**Computed density and volume per atom for crystals of space group P6/mmm**

The table below lists the density and volume per atom of 9 crystals of space group P6/mmm, as calculated with PBE in VASP. The mean atomic mass is not a calculated result. It follows directly from the chemical formula.

```
crystal    mean atomic mass (u)  density (g/cm³)  volume per atom (Å³)
BaCoO2                       57            6.202                  15.3
Pt2Ir                       194           20.582                  15.7
PrIrH2                       84            9.543                  14.6
Rb2H3                        35            1.622                  35.6
Ca4Ge3                       54            3.427                  26.2
SiGeTe2S2                    70            3.840                  30.3
ScSiS4                       34            1.864                  29.9
CsSc2                        74            3.507                  35.2
K2BO3                        23            1.783                  21.3
```

The volume per atom ranges from 14.6 Å³ for PrIrH2 to 35.6 Å³ for Rb2H3. As a rule, though not without exceptions, the crystals with the larger volume per atom are those with the lower density. This does not hold for SiGeTe2S2 and K2BO3. The volume per atom is 30.3 Å³ for SiGeTe2S2 and 21.3 Å³ for K2BO3, whereas the density is 3.840 g/cm³ for SiGeTe2S2 and 1.783 g/cm³ for K2BO3, so that the density of SiGeTe2S2 is higher. The atoms of SiGeTe2S2 are heavier on average than those of K2BO3, at 70 u compared with 23 u. This is why SiGeTe2S2 is the denser of the two even though it has the larger volume per atom. A second exception is given by CsSc2 and ScSiS4. Of the two, the larger volume per atom belongs to CsSc2 (35.2 Å³, against 29.9 Å³ for ScSiS4), while its density of 3.507 g/cm³ is nonetheless higher than the 1.864 g/cm³ of ScSiS4. Although CsSc2 has the larger volume per atom, its density is higher than that of ScSiS4. This follows from its heavier atoms: the mean atomic mass is 74 u for CsSc2 and 34 u for ScSiS4.